The table collects the calculated substitution energy, change in volume per atom and distance to the site's neighbours of 12 iodine-doped crystals, obtained with PBE+D3(BJ) as implemented in GPAW.

```
crystal	crystal structure	defect	substitution energy (eV)	change in volume (%)	mean distance to neighbours (Å)
Sn3Se4S2	Cm	I-doped, cell of 27 atoms	0.1	4.503	3.05
VMoSe2S2	P-6m2	I-doped, cell of 24 atoms	0.3	4.436	2.71
HfTeS	P3m1	I-doped, cell of 27 atoms	1.1	3.613	2.92
ZrHf3Se3S5	Pm	I-doped, cell of 24 atoms	0.7	3.004	2.93
HfS2	CdI2 type	I-doped, +1.6% biaxial strain in the (0001) plane, cell of 27 atoms	0.8	2.896	2.94
ZrSn3Se8	P-3m1	I-doped, cell of 36 atoms	-0.5	2.818	3.04
Sn4Se3S5	Cm	I-doped, cell of 24 atoms	-0.1	2.786	3.03
MoSeS	P6_3mc	I-doped, +1.5% biaxial strain in the (0001) plane, cell of 24 atoms	1.8	2.455	2.77
WMoSe3S	P3m1	I-doped, cell of 24 atoms	1.8	1.443	2.79
Al4TeSeS2	P3m1	I-doped, +1.5% biaxial strain in the (0001) plane, cell of 32 atoms	1.4	1.403	2.87
GaCuSb2Te5	P3m1	I-doped, cell of 36 atoms	-0.4	1.314	3.16
W2Se3S	P-6m2	I-doped, cell of 36 atoms	1.7	0.909	2.77
```

Crystals with a larger distance to the site's neighbours tend to have a lower substitution energy. The tendency does not hold for I-doped Al4TeSeS2 and I-doped VMoSe2S2. With a distance to the site's neighbours of 2.87 Å, I-doped Al4TeSeS2 exceeds I-doped VMoSe2S2 (2.71 Å), but its substitution energy, 1.4 eV, is higher than that of I-doped VMoSe2S2, 0.3 eV. All defects considered are neutral. Their energies are given for atoms exchanged with the pure elements.